### Calculated Poisson's ratio, elastic constant C12 and elastic constant C11 of crystals that contain oxygen

The table lists the calculated Poisson's ratio, elastic constant C12 and elastic constant C11 of 11 crystals that contain oxygen, obtained at the PET-OMat-S level with UPET.

```
crystal	Poisson's ratio	C12 (GPa)	C11 (GPa)
GeO2 (P3_121)	0.210	19	60.8
CdCu2O3 (P6_3mc)	0.438	98	126.0
Li2NbVO6 (R3)	0.325	59	171.7
Na2MgMn3O8 (R-3m)	0.312	70	194.3
CuScO2 (R-3m)	0.349	68	203.7
RbBiO3 (cubic perovskite)	0.190	20	206.3
Cr4CdCoO8 (F-43m)	0.309	127	225.3
Sr2GaSbO6 (Fm-3m)	0.254	99	241.2
BeO (rock salt)	0.279	193	247.5
Sr2TiCrO6 (P4/mmm)	0.254	112	262.7
La2AlRuO6 (R-3)	0.344	157	275.6
```

- Broadly, the crystals with the higher elastic constants C12 were also those with the higher elastic constants C11.
- A counterexample came from CdCu2O3 and RbBiO3: with 98 GPa the elastic constant C12 of CdCu2O3 was higher than the 20 GPa of RbBiO3, but its elastic constant C11 of 126.0 GPa was lower than 206.3 GPa.
- Among these crystals, La2AlRuO6 had the highest elastic constant C11, at 275.6 GPa, and GeO2 the lowest, at 60.8 GPa.
- The elastic constant C12 hardly separated CdCu2O3 from Sr2GaSbO6 (98 GPa against 99 GPa). The elastic constant C11 did, at 126.0 GPa against 241.2 GPa.

The calculations left open whether all of these crystals could be made. A few existed only as predictions on paper.